### Calculated values of band gaps for crystals that contain gallium

Calculations with GLLB-SC, carried out in GPAW, gave the band gaps of 12 crystals that contain gallium shown in the table. The geometries used here were taken from earlier relaxations with PBEsol. The mean atomic mass column was determined from the composition alone and did not depend on the calculations.

```
crystal     structure  mean atomic mass (u)  band gap (eV)
Ga3P2N             Cc                  47.5          1.973
Ga2CuAgSe4        I-4                  78.3          0.971
Ga2SnO4          Ama2                  46.0          4.789
GaIn2P3         I-4m2                  65.4          1.685
Al3Ga5N8           P1                  33.9          4.304
ScGaO3            R-3                  32.5          7.412
GaCuI4            I-4                 106.8          3.014
AlGa2N3         I-4m2                  34.7          3.964
ZnGa2S4           I-4                  47.6          4.029
AlGaCdTe4         I-4                 102.8          2.141
AlGa2AsP2        P3m1                  50.5          2.243
GaInO3            R32                  46.5          3.545
```

The band gap ranged from 0.971 eV for Ga2CuAgSe4 to 7.412 eV for ScGaO3. In most cases, a higher mean atomic mass was accompanied by a smaller band gap. An exception was GaCuI4, whose mean atomic mass of 106.8 u exceeded the 47.5 u of Ga3P2N, while its band gap of 3.014 eV was larger than the 1.973 eV of Ga3P2N. Averaged over the 3 crystals that contain oxygen, the band gap was 5.249 eV, whereas the average over the rest was 2.703 eV.